Electron affinity, ionisation energy and minimum direct gap across films that contain antimony

This table gives electron affinity, ionisation energy and minimum direct gap for 8 films that contain antimony. Calculations done in GPAW at the LDA level. Structures were relaxed beforehand with a different method, PBEsol.

| crystal | crystal structure | film | electron affinity (eV) | ionisation energy (eV) | minimum direct gap (eV) |
|---|---|---|---|---|---|
| SrSb2O6(10-11) | P-31m | 10.5 Å | 5.2 | 7.182 | 2.021 |
| In3SbP2(11-20) | P3m1 | 4.3 Å | 3.7 | 5.256 | 1.756 |
| Al2B3SbN6(11-20) | – | 9 Å, Sb at the surface | 2.2 | 5.154 | 3.160 |
| Ga3InSb2AsP(010) | Cm | 6.3 Å | 4.8 | 4.978 | 0.415 |
| Ga5Sb3AsP(100) | – | 8 Å, P at the surface | 4.2 | 4.971 | 0.760 |
| GaBSb2(11-20) | R3m | 8.0 Å | 4.4 | 4.752 | 0.701 |
| GaIn2Sb3(11-20) | P3m1 | 9.0 Å | 4.0 | 4.644 | 0.837 |
| Ga2BiSb(110) | – | 9 Å, Sb at the surface | 4.4 | 4.627 | 0.288 |

Largest value of minimum direct gap is for Al2B3SbN6(11-20) (3.160 eV). Smallest is for Ga2BiSb(110) (0.288 eV). Where the ionisation energy is higher, the minimum direct gap is mostly larger as well. One case that does not fit: Ga3InSb2AsP(010) against GaIn2Sb3(11-20). The ionisation energy of Ga3InSb2AsP(010) is higher (4.978 eV against 4.644 eV). Its minimum direct gap is smaller (0.415 eV against 0.837 eV).